# Calculated defect formation energy, maximum shift of a host atom and maximum atomic spin moment for point defects in crystals that contain phosphorus

The table below gives the defect formation energy, maximum shift of a host atom and maximum atomic spin moment of 10 point defects in crystals that contain phosphorus, calculated with r2SCAN in GPAW.

```
crystal  crystal structure                                            defect  defect formation energy (eV)  max. shift of a host atom (Å)  max. spin moment of an atom (μB)
B6P                   R-3m                       P vacancy, cell of 27 atoms                           6.6                          0.068                              0.28
KLi2PS4              I-42m                 S-on-P antisite, cell of 32 atoms                           3.8                          0.094                              0.11
Al3As2P              I-4m2                       P vacancy, cell of 29 atoms                           4.9                          0.180                              0.05
AlP               wurtzite                Al-on-P antisite, cell of 36 atoms                           6.3                          0.192                              0.21
NaPSe2                C2/m  P-on-Se antisite (4-fold site), cell of 32 atoms                           1.0                          0.235                              0.14
Al4As3P               Pmm2                       P vacancy, cell of 31 atoms                           4.8                          0.262                              0.10
Al2AsP               P-4m2                      As vacancy, cell of 31 atoms                           4.3                          0.342                              0.05
NaCdP               P6_3mc                  P interstitial, cell of 25 atoms                           1.1                          0.362                              0.13
Na3P              P6_3/mmc        Na vacancy (9-fold site), cell of 23 atoms                           0.9                          0.442                              0.11
B2AsP                P-4m2                  H interstitial, cell of 33 atoms                           2.4                          0.474                              0.22
```

If we sort the table by maximum shift of a host atom, the H interstitial in B2AsP comes out on top with 0.474 Å and the P vacancy in B6P at the bottom with 0.068 Å. Compare defect formation energy and maximum shift of a host atom and you find that the higher the defect formation energy, the smaller the maximum shift of a host atom, in most but not all cases. A counterexample is the Al-on-P antisite in AlP, which has a higher defect formation energy than the S-on-P antisite in KLi2PS4 (6.3 eV against 3.8 eV) and still a maximum shift of a host atom that is larger (0.192 Å against 0.094 Å).

Each defect is taken as neutral, and any atom added or removed is exchanged with the pure element.